**Properties of films with (100) faces that contain tellurium: band gap and mean nearest-neighbour distance**

In the following table, 8 films with (100) faces that contain tellurium are compared by their band gap and mean nearest-neighbour distance, as calculated with PBEsol in the unnamed plane-wave code.

```
crystal	crystal structure	film	band gap (eV)	mean nearest-neighbour distance (Å)
InPb4Te5(100)	I4/mmm	6.8 Å	0.0	3.02
Sc5GeTe4(100)	I4/m	18.2 Å	0.0	2.74
Cu3SbTe4(100)	I-42m	9.0 Å	0.0	2.54
TiZnTe4(100)	P2/m	11.8 Å	0.0	2.72
Nb2Te3(100)	C2/m	18.6 Å	0.0	2.76
Cu2SiTe3(100)	Imm2	4.2 Å	0.6	2.46
Cd4HgTe5(100)	I-4	10.3 Å	1.0	2.72
Zn5Te2S3(100)	C2	13.4 Å	1.2	2.34
```

Crystals with a larger band gap generally have a smaller mean nearest-neighbour distance. The tendency does not hold for Cd4HgTe5(100) and Cu3SbTe4(100): Cd4HgTe5(100) has the larger band gap of the two, 1.0 eV against 0.0 eV, but its mean nearest-neighbour distance, 2.72 Å, is larger than that of Cu3SbTe4(100), 2.54 Å.